What follows is a table of Fermi velocity and density of states near the Fermi level for 15 crystals that contain tellurium, computed with SCAN in GPAW. For the crystal structures, a relaxation with another method, r2SCAN, was done first. The mean atomic mass column did not need any calculation, since it comes straight from the chemical formula.

| crystal | mean Fermi velocity (×10⁵ m/s) | DOS within 0.2 eV of the Fermi level (states/eV per atom) | mean atomic mass (u) |
|---|---|---|---|
| HgZnTe2 (P4/mmm) | 8.69 | 0.391 | 130.29 |
| Ga2TeS (R-3m) | 8.67 | 0.423 | 74.78 |
| HgTe (rock salt) | 8.39 | 0.581 | 164.09 |
| NaGaTeSe (P4mm) | 8.04 | 0.321 | 74.82 |
| GaTlTeSe (P4mm) | 7.22 | 0.353 | 120.17 |
| GaAuTeSe (P4mm) | 7.20 | 0.428 | 118.32 |
| In2TeS (R-3m) | 7.12 | 0.484 | 97.32 |
| PtTe (NiAs type) | 7.10 | 0.528 | 161.34 |
| ZnTe (rock salt) | 6.49 | 0.489 | 96.49 |
| ZnGeTe2 (P4/mmm) | 6.15 | 0.228 | 98.30 |
| ZnPbTe2 (R-3m) | 5.91 | 0.154 | 131.94 |
| ZnPbTeS (P4/mmm) | 5.60 | 0.313 | 108.06 |
| CdTe (rock salt) | 5.35 | 0.438 | 120.00 |
| ZnCdTe2 (P4/mmm) | 5.05 | 0.450 | 108.25 |
| FeTe (NiAs type) | 3.66 | 0.870 | 91.72 |

The Fermi velocity ranges from 3.66 ×10⁵ m/s for FeTe up to 8.69 ×10⁵ m/s for HgZnTe2. In this table the density of states near the Fermi level and the Fermi velocity show no clear relation to each other. Take ZnTe 6.49 ×10⁵ m/s, CdTe 5.35 ×10⁵ m/s, HgTe 8.39 ×10⁵ m/s. Only one element is replaced each time, by the next one down the same group, yet the Fermi velocity goes up at some steps and down at others. Averaged over the 4 crystals that contain gallium, the Fermi velocity is 7.78 ×10⁵ m/s. For the remaining crystals the mean is 6.32 ×10⁵ m/s.